Results for crystals of four elements: elastic constant C33, longitudinal speed of sound, elastic constant C12 and Young's modulus

Below are the elastic constant C33, longitudinal speed of sound, elastic constant C12 and Young's modulus of 9 crystals of four elements. All values were calculated with MACE-MPA-0 in MACE.

```
crystal              C33 (GPa)  longitudinal speed of sound (km/s)  C12 (GPa)  Young's modulus (GPa)
DyTlTeSe (R3m)              56                                2.83       14.8                   49.1
K2Ca2SbAs (P4mm)            39                                3.86        9.6                   31.8
CsLi6BiO6 (R-3m)           185                                5.74       57.6                  135.9
Zr3Al3Cu2Pt (P-62m)        169                                5.09       69.4                  141.3
GaInBi2O6 (R3)             147                                4.78      123.8                  113.4
Co2Ni2IrSi10 (R3m)         283                                6.60      138.8                  145.5
SrHfAl2O6 (P4/mmm)         350                                6.98      146.0                  269.6
ZrHf2Nb2N5 (R-3m)          385                                6.51      193.0                  294.3
Ga2InAs2P (I-4m2)           96                                4.62       26.2                   78.9
```

ZrHf2Nb2N5 had the highest Young's modulus, 294.3 GPa, and K2Ca2SbAs the lowest, 31.8 GPa. Crystals with a higher Young's modulus mostly had a higher elastic constant C33 as well. This did not hold for Zr3Al3Cu2Pt and CsLi6BiO6. Zr3Al3Cu2Pt had a higher Young's modulus (141.3 GPa, against 135.9 GPa for CsLi6BiO6), and yet its elastic constant C33 was lower: 169 GPa against 185 GPa.